Computed densities of states near the Fermi level for a set of crystals that contain selenium

What follows is a table of densities of states near the Fermi level for 16 crystals that contain selenium, computed with FLEUR at the PBE level. The crystal structures used here had already been relaxed with rev-vdW-DF2 before these calculations were run. The column with the mean atomic mass is taken from the formula of each crystal rather than from the calculations.

```
crystal             mean atomic mass (u)  DOS within 0.2 eV of the Fermi level (states/eV per atom)
CdPbSeS (Amm2)                       108                                                       0.11
GeSe2 (CdI2 type)                     77                                                       0.29
PtMoTe2Se2 (P-6m2)                   117                                                       0.37
Re2Te2SeS (P3m1)                     123                                                       0.92
NbMoSnSe6 (P3m1)                      87                                                       0.42
VMoSe4 (P-6m2)                        77                                                       0.23
HfTeSe (P-6m2)                       128                                                       0.32
Cr2PtTe4Se2 (P3m1)                   107                                                       0.42
WSnSe4 (P-6m2)                       103                                                       0.32
TiWTe2Se2 (P3m1)                     107                                                       0.39
PtW2Te4Se2 (P3m1)                    137                                                       0.41
TiTaTe2Se2 (P3m1)                    107                                                       0.68
HfNbTe2Se2 (P2/m)                    114                                                       0.55
ReMoSe4 (P-6m2)                      100                                                       0.61
CuGeSb2Se5 (P3m1)                     86                                                       0.45
TaMoSnSe6 (P3m1)                      97                                                       0.39
```

The densities of states near the Fermi level do not follow the mean atomic masses in any clear way across this set. CdPbSeS and TiTaTe2Se2 have nearly the same mean atomic mass, 108 u and 107 u, but clearly different densities of states near the Fermi level, 0.11 states/eV per atom and 0.68 states/eV per atom. The density of states near the Fermi level ranges from 0.11 states/eV per atom for CdPbSeS up to 0.92 states/eV per atom for Re2Te2SeS.